For 18 crystals that contain aluminium I calculated the maximum zone-centre phonon frequency without LO shift, minimum optical phonon frequency and density with r2SCAN, using the unnamed code, and collected the results in the table below.

```
crystal         structure  max. phonon at Γ, no LO shift (cm⁻¹)  min. optical phonon at Γ (cm⁻¹)  density (g/cm³)
SrAl2SnO6           I-42m                                   766                          -223.21              5.7
AlGaCu2Se2O2           C2                                   729                           -96.12              5.3
InAlN2                 Cm                                   714                            96.83              5.5
La2AlInO6             R-3                                   705                            46.98              6.9
Sc3AlInN5              Cm                                   661                           138.75              5.2
Ti3AlGe             Pm-3m                                   492                          -119.74              4.0
AlGa4P5             I-4m2                                   465                            81.32              3.8
Al2Ga2SbP3           Amm2                                   416                            57.89              3.8
ZnAl2Se4            I-42m                                   408                            92.00              4.3
Al4SbAs3            P-43m                                   393                            91.06              3.9
Al6WMo             P4/mmm                                   392                           114.00              6.1
AlGa2InAs4           P3m1                                   369                            43.09              5.0
AlInAs2               R3m                                   353                            59.31              4.7
Nb3Al5             P4/mmm                                   335                           131.49              5.3
AlGa3Sb2As2          Cmm2                                   335                            65.99              5.1
Al2GaInSb4           Pmm2                                   319                            47.00              4.9
Al2Mo              I4/mmm                                   316                           250.98              5.5
LaAl2         cubic Laves                                   314                           107.79              4.8
```

Although Sc3AlInN5 and Nb3Al5 nearly match in density (5.2 g/cm³, 5.3 g/cm³), their maximum zone-centre phonon frequency without LO shift values of 661 cm⁻¹ and 335 cm⁻¹ are clearly apart. If you compare the density column with the maximum zone-centre phonon frequency without LO shift column, there is no clear pattern between them in this set. The 3 crystals that contain oxygen have a mean density of 6.0 g/cm³, and the rest have a mean of 4.8 g/cm³.

The phonon frequencies are listed below. Where a value is negative, it stands for an imaginary frequency, which tells us that the structure is not stable in the form given here.